# Films with (110) faces: calculated surface energy and mean nearest-neighbour distance

Listed below are 20 films with (110) faces, each with its surface energy and mean nearest-neighbour distance as calculated with PET-OMat-S in UPET.

```
crystal	crystal structure	film	surface energy (J/m²)	mean nearest-neighbour distance (Å)
Th(110)	fcc	5.3 Å	1.1	3.4195
YBi(110)	rock salt	6.6 Å	0.9	3.1142
ZrCd2(110)	I4/mmm	11.0 Å	1.1	3.0594
Au(110)	bcc	6.9 Å	0.8	2.8597
YCu(110)	CsCl type	14.5 Å	0.9	2.8546
PbSnS2(110)	P4/mmm	14.6 Å	0.2	2.8082
ScInCu2(110)	Heusler	9.1 Å	1.3	2.7318
GaSb(110)	zinc blende	4.4 Å	0.4	2.6393
AlRu(110)	CsCl type	12.6 Å	2.1	2.5884
Al2CoAg(110)	P4/mmm	6.1 Å	1.4	2.5352
ScCoTe(110)	half-Heusler	8.6 Å	1.1	2.5076
Al4Ni3Pt(110)	P4/mmm	10.2 Å	1.4	2.4862
ZnNi(110)	P4/mmm	5.8 Å	1.6	2.4763
Fe3CoNi2(110)	Pmmm	8.2 Å	2.1	2.4711
MnAl2Co(110)	P4/mmm	5.9 Å	1.9	2.4602
Fe2CoNi(110)	P4/mmm	6.2 Å	2.1	2.4152
V2MnFe(110)	P4/mmm	8.0 Å	2.7	2.4007
Co(110)	fcc	5.0 Å	2.5	2.3882
HfC(110)	rock salt	9.7 Å	3.3	2.2137
CrN(110)	rock salt	4.3 Å	1.9	1.9920
```

At the top of the range in mean nearest-neighbour distance stands Th(110) with 3.4195 Å, while CrN(110), with 1.9920 Å, sits at the bottom. Crystals with a higher surface energy mostly have a smaller mean nearest-neighbour distance. For Th(110), the surface energy of 1.1 J/m² exceeds the 0.2 J/m² of PbSnS2(110), yet its mean nearest-neighbour distance is larger, 3.4195 Å against 2.8082 Å, contrary to the trend.